### Crystals that contain sulfur: minimum direct gaps

For 12 crystals that contain sulfur, the table gives the minimum direct gaps. The calculations used HSE06 as implemented in VASP 6.6.1. The crystal structures had been relaxed beforehand with r2SCAN. The column for mean atomic mass is derived from the formula alone.

| crystal | structure | mean atomic mass (u) | minimum direct gap (eV) |
|---|---|---|---|
| Ba2SO | Pmma | 80.7 | 2.3 |
| YScB2S6 | R-3 | 34.8 | 3.2 |
| ZnS | wurtzite | 48.7 | 3.5 |
| Al2Ag2SeS3 | C2 | 55.6 | 2.9 |
| Bi4S3O3 | P2/m | 98.0 | 1.2 |
| YCuS2 | P-4m2 | 54.1 | 3.0 |
| Zr2HfS6 | P-3m1 | 61.5 | 1.0 |
| In2TeS | Ima2 | 97.3 | 0.4 |
| KMg2InS4 | I-42m | 41.3 | 3.4 |
| SrAg2S2 | P-3m1 | 73.5 | 1.9 |
| Cu2S | P4_32_12 | 53.1 | 1.9 |
| NaInS2 | I-42d | 50.5 | 3.1 |

ZnS has the largest minimum direct gap, at 3.5 eV, and In2TeS the smallest, at 0.4 eV. Where the minimum direct gap is larger, the mean atomic mass is usually lower. The tendency does not hold for Ba2SO and Zr2HfS6. Although the minimum direct gap of Ba2SO is larger (2.3 eV against 1.0 eV), its mean atomic mass is higher (80.7 u against 61.5 u).